## Crystals of space group Pmm2 and their density of states near the Fermi level and formation energy

This covers 12 crystals of space group Pmm2. For each one the table gives density of states near the Fermi level and formation energy, calculated with r2SCAN in GPAW.

| crystal | DOS within 0.2 eV of the Fermi level (states/eV per atom) | formation energy (eV/atom) |
|---|---|---|
| ZrTi2NbSi4 | 0.54 | -0.478 |
| ZrTi2VSi4 | 0.50 | -0.464 |
| TiNbSiGe | 0.49 | -0.421 |
| Ti2TaNbSi4 | 0.48 | -0.416 |
| ZrTi2WSi4 | 0.49 | -0.357 |
| Ga2In2Te3Se | 0.39 | -0.332 |
| Ti3WSi2Ge2 | 0.44 | -0.320 |
| HgPbTeS | 0.04 | -0.304 |
| NbPtIrMo5 | 1.13 | -0.158 |
| Ge7Pb | 0.04 | 0.085 |
| Ag3P | 0.27 | 0.235 |
| In2B2Sb3As | 0.12 | 0.270 |

I split the table. The 4 crystals that contain niobium average 0.66 states/eV per atom in density of states near the Fermi level. The remaining ones average 0.29 states/eV per atom. Formation energy and density of states near the Fermi level tend to go opposite ways. Where the formation energy is higher, the density of states near the Fermi level is usually lower. Compare NbPtIrMo5 with Ti2TaNbSi4. NbPtIrMo5 has a higher formation energy (-0.158 eV/atom against -0.416 eV/atom). Its density of states near the Fermi level, though, is higher: 1.13 states/eV per atom against 0.48 states/eV per atom.